We calculate the maximum atomic spin moment and gap between filled and empty levels of 6 point defects in crystals that contain oxygen with EV93, using VASP 6.6.1, and collect the results in the table below. We relax the crystal structures with r2SCAN before these calculations.

| crystal | crystal structure | defect | max. spin moment of an atom (μB) | gap between filled and empty levels (eV) |
|---|---|---|---|---|
| TiZnO3 | R-3 | Ag-doped, cell of 40 atoms | 0.41 | 0.00 |
| ZnWO4 | P2/c | Ag-doped, cell of 24 atoms | 0.44 | 0.00 |
| La2O3 | P-3m1 | 5.56% Si | 0.47 | 0.00 |
| YGaO3 | P6_3cm | Pb-doped, cell of 30 atoms | 0.24 | 0.07 |
| ZnO | wurtzite | Au-doped, cell of 36 atoms | 0.32 | 0.16 |
| TaInO4 | P2/c | 3.12% H | 0.29 | 0.34 |

The table shows a tendency for gap between filled and empty levels to fall where maximum atomic spin moment rises. One departure is seen for Au-doped ZnO, whose maximum atomic spin moment of 0.32 μB is larger than the 0.24 μB of Pb-doped YGaO3, while its gap between filled and empty levels of 0.16 eV is larger than the 0.07 eV of Pb-doped YGaO3.